The values below are calculated, not measured. They give the density, shear modulus, minimum optical phonon frequency and formation energy of 13 crystals of space group Amm2, from PET-MAD-S 1.6 runs in UPET.

| crystal | density (g/cm³) | shear modulus (GPa) | min. optical phonon at Γ (cm⁻¹) | formation energy (eV/atom) |
|---|---|---|---|---|
| ZrTi7N4 | 5.2 | 102 | 100 | -1.455 |
| Mg3CdSeS3 | 3.1 | 19 | 52 | -1.418 |
| Zn3CdSeS3 | 4.6 | 26 | 40 | -0.900 |
| MgCd2HgS4 | 4.8 | 16 | 25 | -0.886 |
| HfTiSi4 | 6.2 | 97 | 149 | -0.545 |
| Ti3VSi8 | 4.2 | 103 | 176 | -0.489 |
| PdPtGe | 13.5 | 29 | 40 | -0.469 |
| TiNbAl4 | 4.4 | 78 | 187 | -0.445 |
| TiTaAl2 | 7.2 | 45 | 61 | -0.369 |
| V2Si3Ge | 5.6 | 135 | 183 | -0.278 |
| TaWMoAs3 | 11.4 | 109 | 68 | -0.245 |
| Al11Ga | 3.2 | 27 | 65 | 0.037 |
| Si3PbC4 | 5.8 | 123 | 122 | 0.331 |

The table shows a trend. When the minimum optical phonon frequency is higher, the shear modulus is mostly higher too. Among the departures from this tendency is TiNbAl4. Its minimum optical phonon frequency of 187 cm⁻¹ exceeds the 68 cm⁻¹ of TaWMoAs3, whereas its shear modulus (78 GPa) is lower than the 109 GPa found for TaWMoAs3. The minimum optical phonon frequency averages 158 cm⁻¹ over the 4 crystals that contain silicon. Over the other crystals it averages 71 cm⁻¹.